The table lists the density and mean nearest-neighbour distance of 14 crystals of space group C2 that contain oxygen, calculated with PET-OMat-S+D3(BJ) in UPET.

```
crystal      density (g/cm³)  mean nearest-neighbour distance (Å)
GeSnO4                   3.8                                 1.80
SiO2                     1.9                                 1.62
Cs2BiPO4                 5.2                                 2.14
SnSiO4                   3.3                                 1.71
Si4GeSnO12               3.4                                 1.66
TaNb3Ga4O16              6.3                                 1.94
SiGeO4                   3.0                                 1.66
Si3GeO8                  2.8                                 1.64
LaLuTa2O8                8.7                                 1.98
TiWO5                    6.5                                 1.88
La2TaNbO8                6.8                                 1.99
Li4IrRuO6                6.6                                 2.03
Si2GeO6                  3.2                                 1.64
TiWBi2O8                 8.3                                 1.96
```

Of all entries, LaLuTa2O8 has the highest density (8.7 g/cm³) and SiO2 the lowest (1.9 g/cm³). Where the density is higher, the mean nearest-neighbour distance is mostly larger too. TiWBi2O8 and Cs2BiPO4 go against this tendency. The density of TiWBi2O8 is higher (8.3 g/cm³ against 5.2 g/cm³), yet its mean nearest-neighbour distance is smaller: 1.96 Å against 2.14 Å. The 6 crystals that contain silicon have a mean density of 2.9 g/cm³, the others one of 6.5 g/cm³.